This table collects the longitudinal speed of sound and mean nearest-neighbour distance of 13 crystals that contain aluminium. Each value was calculated in Quantum ESPRESSO with PBEsol.

```
crystal	structure	longitudinal speed of sound (km/s)	mean nearest-neighbour distance (Å)
TiAlCu	P3m1	5.80	2.65
Sc3Al3Ga2Ir	P-62m	6.01	2.65
Al2RuOs	P4/mmm	6.07	2.58
Sc2AlNi3	P-3m1	5.97	2.58
AlCu	R-3m	5.68	2.58
Al4Ni3Pt	Im-3m	5.81	2.53
Y2ScAlN4	P2/m	8.11	2.25
Al2GaAs2N	I-4m2	5.94	2.21
Al2GaP2N	Imm2	7.41	2.16
Sc2AlGaN4	R3m	9.09	2.14
ScAlGaN3	I4mm	9.11	2.03
Al2Ga3InN6	P-4m2	7.52	1.94
NbAlO4	P2_1/c	8.34	1.92
```

- The table shows a tendency for the mean nearest-neighbour distance to be smaller in crystals whose longitudinal speed of sound is higher.
- One counterexample is Sc3Al3Ga2Ir, whose longitudinal speed of sound of 6.01 km/s is higher than that of Al4Ni3Pt (5.81 km/s). Its mean nearest-neighbour distance of 2.65 Å is nevertheless larger than the 2.53 Å found for Al4Ni3Pt.
- Another counterexample is given by Al2RuOs and Al2GaAs2N. With 6.07 km/s, the longitudinal speed of sound of Al2RuOs is higher than the 5.94 km/s of Al2GaAs2N, whereas the mean nearest-neighbour distance of Al2RuOs, 2.58 Å, is larger than that of Al2GaAs2N, 2.21 Å.